## Calculated Young's modulus, maximum zone-centre phonon frequency without LO shift and elastic constant C12 of crystals that contain caesium

This table contains calculated Young's modulus, maximum zone-centre phonon frequency without LO shift and elastic constant C12 for 9 crystals that contain caesium. Method: MACE-MPA-0. Program: MACE.

```
crystal	structure	Young's modulus (GPa)	max. phonon at Γ, no LO shift (cm⁻¹)	C12 (GPa)
Cs2GaAgCl6	P-3m1	11	262.89	9
CsRbI2	R-3m	13	71.25	7
Cs4TlCl5	I4	14	120.06	8
Cs5AuSb2	R-3m	16	162.20	11
Cs4SnPb3Br12	Im-3m	22	171.64	9
Cs2AlAuI6	P4/mmm	22	267.55	15
CsH	rock salt	23	506.50	6
CsPt2S3	R-3m	41	324.74	24
CsCrS2	R-3m	76	297.36	31
```

Cs2GaAgCl6 has the lowest Young's modulus in the table, at 11 GPa. The highest Young's modulus, 76 GPa, is found for CsCrS2. Crystals with a higher maximum zone-centre phonon frequency without LO shift tend to have a higher Young's modulus. The tendency does not hold in every case. Compare Cs2GaAgCl6 and Cs4TlCl5: the former has the higher maximum zone-centre phonon frequency without LO shift (262.89 cm⁻¹ against 120.06 cm⁻¹), but its Young's modulus is lower (11 GPa against 14 GPa). A further exception is CsH: its maximum zone-centre phonon frequency without LO shift is higher than that of CsCrS2 (506.50 cm⁻¹ against 297.36 cm⁻¹), yet its Young's modulus is lower (23 GPa against 76 GPa).